Each of the 14 films that contain gallium in the table was calculated with r2SCAN in the unnamed plane-wave code, and the table gives the resulting electron affinity and minimum direct gap. Before these calculations, all structures were relaxed with PBE.

```
crystal            crystal structure    film  electron affinity (eV)  minimum direct gap (eV)
AlGa5N6(10-10)                  P31m   9.6 Å                    3.83                    2.304
ScAlGaN3(010)                   C2/c  13.9 Å                    2.63                    2.032
Ga5InAs3P3(10-10)               P31m  12.0 Å                    3.87                    1.676
Ga3InN4(010)                      Cm   6.6 Å                    4.36                    1.514
GaIn4As5(100)                   Imm2   8.6 Å                    4.03                    1.141
AlGaPN(11-20)                    R3m   7.0 Å                    4.05                    0.971
BaCaGa4P4(11-20)               P-3m1   3.9 Å                    2.55                    0.966
GaIn3N4(010)                      Cm   7.0 Å                    4.71                    0.949
GaInO3(001)                     C2/m  17.9 Å                    5.83                    0.939
GaInN2(11-20)                    R3m  10.2 Å                    4.61                    0.904
AlGaInBSb4(010)                   Cm  10.7 Å                    4.14                    0.873
Ga5AsP4(11-20)                   R3m   5.9 Å                    4.87                    0.864
AlGaIn3Sb3N2(010)                 Cm   8.0 Å                    4.21                    0.597
GaAlSb2(11-20)                   R3m   6.6 Å                    4.70                    0.526
```

On the whole, minimum direct gap and electron affinity move in opposite directions here: where the minimum direct gap is larger, the electron affinity is mostly smaller. The comparison of GaIn3N4(010) with AlGaIn3Sb3N2(010) runs against the tendency: the minimum direct gap of GaIn3N4(010) is larger (0.949 eV against 0.597 eV), whereas its electron affinity is larger (4.71 eV against 4.21 eV). BaCaGa4P4(11-20) and GaIn3N4(010) have nearly the same minimum direct gap (0.966 eV and 0.949 eV), yet their electron affinities differ clearly: 2.55 eV and 4.71 eV.